**Crystals that contain tungsten: mean nearest-neighbour distance and density**

The following table collects mean nearest-neighbour distance and density for 14 crystals that contain tungsten. These are calculated values, obtained with PBEsol using VASP 6.6.1. The column with the mean atomic mass is not calculated. Its values follow from the formula of each crystal.

```
crystal     structure  mean nearest-neighbour distance (Å)  density (g/cm³)  mean atomic mass (u)
W3Mo         P4_2/mmc                               2.5843           16.914                161.87
NbW              Cmm2                               2.7459           13.963                138.37
Ti3Ir2W3         Pmm2                               2.5321           14.766                134.95
WAs2           I4/mmm                               2.6517           10.431                111.23
TiWSi           P-62m                               2.5427            9.731                 86.60
W2MoN3             R3                               1.9823           12.092                 84.28
ZrTaWC3         P-3m1                               2.2218           12.136                 82.01
HfW2Si6          C2/m                               2.6239            9.289                 79.41
WPN              P3m1                               1.8363           10.409                 76.27
WBiO4          I4_1/a                               1.9455            9.337                 76.14
W3SnO8           Immm                               1.9978            9.572                 66.52
HfW2GeO10        Pmm2                               1.8495            7.371                 55.63
TiNbAl12W2     I4/mmm                               2.6835            5.694                 52.01
Mg4WSiO8         P3m1                               1.8531            4.683                 31.22
```

If we compare the density with the mean atomic mass, we see a general tendency for a higher density to come with a higher mean atomic mass. We should not read too much into this tendency. For ZrTaWC3 the density is 12.136 g/cm³ and for WAs2 it is 10.431 g/cm³, so ZrTaWC3 has the higher density. Its mean atomic mass, however, is lower, at 82.01 u against 111.23 u. Although the atoms of WAs2 are heavier, it is the less dense of the two. They take up more room, 17.707 Å³ per atom against 11.221 Å³ for ZrTaWC3, and since density is the mean atomic mass divided by the volume per atom, this explains the difference. Of all the crystals listed, W3Mo has the highest density, at 16.914 g/cm³. The lowest density belongs to Mg4WSiO8, at 4.683 g/cm³.